## Calculated bulk modulus, band gap and Debye temperature of crystals that contain sulfur

For 17 crystals that contain sulfur, the bulk modulus, band gap and Debye temperature have been calculated with PBEsol, using the unnamed plane-wave code. The results are collected in the table below.

| crystal | structure | bulk modulus (GPa) | band gap (eV) | elastic Debye temperature (K) |
|---|---|---|---|---|
| Hg4Te2SeS | P3m1 | 47 | 0.0 | 139.8 |
| Cd6Se5S | R3 | 53 | 0.6 | 184.7 |
| In2SeS | Pmn2_1 | 32 | 0.6 | 209.1 |
| Cd5S4O | I-4m2 | 68 | 0.6 | 212.4 |
| PbS | rock salt | 60 | 0.2 | 232.3 |
| Na2Al2SeS3 | C2 | 34 | 3.2 | 249.7 |
| La3Sb2S | P-3m1 | 65 | 0.0 | 251.1 |
| WSnS4 | Imma | 33 | 0.0 | 252.1 |
| BaS | rock salt | 47 | 2.0 | 253.2 |
| BeAg2SnS4 | I-4 | 71 | 0.8 | 260.2 |
| Li2AlInSeS3 | P1 | 41 | 2.6 | 282.8 |
| Mg2Zn2SeS3 | P3m1 | 64 | 1.8 | 312.7 |
| HfGeS4 | I4_1/a | 102 | 0.0 | 338.5 |
| Ga2Cu2SeS3 | C2 | 83 | 0.6 | 341.8 |
| Ga2CuPSeS | C222_1 | 81 | 0.3 | 348.4 |
| CoNiS2 | R-3m | 118 | 0.0 | 360.5 |
| Y4Cu4SeS3O4 | I4mm | 99 | 1.5 | 368.0 |

- At the upper end of the range, CoNiS2 reaches a bulk modulus of 118 GPa. At the lower end stands In2SeS, with 32 GPa.
- A higher Debye temperature is, for the most part, accompanied by a higher bulk modulus.
- Li2AlInSeS3 and Cd5S4O form an exception: the higher Debye temperature belongs to Li2AlInSeS3 (282.8 K, compared with 212.4 K), whereas its bulk modulus (41 GPa) is lower than that of Cd5S4O (68 GPa).

With PBEsol, calculated band gaps usually fall below the measured values.